Debye temperature and density of states near the Fermi level in a set of crystals that contain cobalt

The unnamed code was used with PBEsol for all entries. The table holds Debye temperature and density of states near the Fermi level. It covers 11 crystals that contain cobalt.

```
crystal   structure  elastic Debye temperature (K)  DOS within 0.2 eV of the Fermi level (states/eV per atom)
Ta5CoMo4     P4/mmm                          322.4                                                       0.70
CoNiS2         R-3m                          360.5                                                       0.79
CoPtSiGe     Pmn2_1                          398.1                                                       0.22
NbAlCoRh       P4mm                          482.1                                                       0.65
Mn4Co3Pd     P4/mmm                          487.1                                                       0.78
Al3CoRh        P3m1                          489.2                                                       0.69
CoRuSi2      P4/mmm                          500.2                                                       0.46
AlGaCo2     Heusler                          518.9                                                       0.58
Al2GaCo3     P4/mmm                          568.2                                                       0.56
Co2RuMo      P4/mmm                          569.4                                                       0.85
CoMoSi4      P4/mmm                          672.2                                                       0.23
```

Among these crystals, Co2RuMo has the highest density of states near the Fermi level. CoPtSiGe has the lowest one. In this set, the Debye temperature does not follow the density of states near the Fermi level in any clear way. Ta5CoMo4 and Al3CoRh are close in density of states near the Fermi level, with 0.70 states/eV per atom and 0.69 states/eV per atom. They differ clearly in Debye temperature. The values are 322.4 K and 489.2 K. Group the crystals by whether they contain silicon. The 3 that do average 0.30 states/eV per atom in density of states near the Fermi level. The others average 0.70 states/eV per atom.